**A table of volume per atom, Fermi velocity and density of states near the Fermi level for crystals that contain cadmium**

Here, 15 crystals that contain cadmium are listed with their volume per atom, Fermi velocity and density of states near the Fermi level. Each value was computed with PBEsol in CP2K.

| crystal | volume per atom (Å³) | mean Fermi velocity (×10⁵ m/s) | DOS within 0.2 eV of the Fermi level (states/eV per atom) |
|---|---|---|---|
| CdO (rock salt) | 13.15 | 2.46 | 0.23 |
| CdAg (CsCl type) | 18.24 | 15.42 | 0.25 |
| CdSiP2 (R3m) | 21.97 | 3.65 | 0.25 |
| CdCu (CsCl type) | 15.68 | 14.08 | 0.26 |
| Li2CdPt (F-43m) | 15.62 | 8.04 | 0.30 |
| ZrCdCu2 (Heusler) | 15.83 | 5.68 | 0.33 |
| Cd2TeSe (R-3m) | 25.18 | 4.79 | 0.33 |
| InCd3 (Cu3Au type) | 22.37 | 14.44 | 0.34 |
| Li2MgCd (F-43m) | 18.83 | 9.44 | 0.37 |
| CdTe (rock salt) | 27.57 | 5.86 | 0.45 |
| Cd2AgSn (F-43m) | 21.96 | 10.64 | 0.50 |
| CrCdTe2 (R3m) | 32.30 | 3.51 | 0.51 |
| ZrCd2 (I4/mmm) | 20.65 | 5.75 | 0.60 |
| LaCdGe (P-6m2) | 25.50 | 4.21 | 0.61 |
| LaCd (CsCl type) | 29.34 | 3.38 | 1.23 |

- In most cases, a larger volume per atom goes with a higher density of states near the Fermi level.
- The trend does not hold for CdSiP2 and ZrCdCu2. CdSiP2 has a volume per atom of 21.97 Å³, while ZrCdCu2 has 15.83 Å³. However, CdSiP2 has a density of states near the Fermi level of 0.25 states/eV per atom, which is lower than the 0.33 states/eV per atom of ZrCdCu2.
- Another case is Cd2TeSe compared with ZrCd2. Here Cd2TeSe has 25.18 Å³ for the volume per atom and ZrCd2 has 20.65 Å³. For the density of states near the Fermi level, the value of Cd2TeSe is 0.33 states/eV per atom and that of ZrCd2 is 0.60 states/eV per atom. This means that Cd2TeSe has the larger volume per atom but a lower density of states near the Fermi level.
- The largest volume per atom in the table belongs to CrCdTe2 (32.30 Å³). The smallest volume per atom belongs to CdO (13.15 Å³).
- Of the crystals in the table, 3 contain tellurium. Their mean volume per atom is 28.35 Å³. The mean volume per atom of all others is 19.93 Å³.